Results for crystals of three elements, band gaps

For 11 crystals of three elements, I calculated band gaps with PBEsol in CP2K, and the table collects them. Before these runs, all structures were relaxed with r2SCAN. Unlike the other columns, the mean atomic mass follows from the formula alone.

| crystal | band gap (eV) | mean atomic mass (u) |
|---|---|---|
| SrZnO2 (Cmcm) | 2.0 | 46.25 |
| SrCu2O2 (I4_1/amd) | 1.7 | 49.34 |
| ZrHfO4 (P4/mmm) | 3.4 | 55.62 |
| Hf3GeO8 (Pmmm) | 1.5 | 61.34 |
| ZrHf3O8 (P-4m2) | 4.4 | 62.89 |
| LuTaO4 (Immm) | 3.1 | 69.99 |
| NbVSe4 (P2_1/c) | 0.0 | 76.62 |
| GaInSe3 (C2/m) | 0.0 | 84.29 |
| Ta2WN3 (P-6) | 0.0 | 97.96 |
| Ta3NbC2 (P3m1) | 0.0 | 109.96 |
| GaInTe3 (C2/m) | 0.0 | 113.47 |

By and large, the band gap is smaller for crystals whose mean atomic mass is higher. Compare ZrHf3O8 with SrZnO2: ZrHf3O8 has the higher mean atomic mass, 62.89 u against 46.25 u, while its band gap of 4.4 eV is larger than the 2.0 eV of SrZnO2.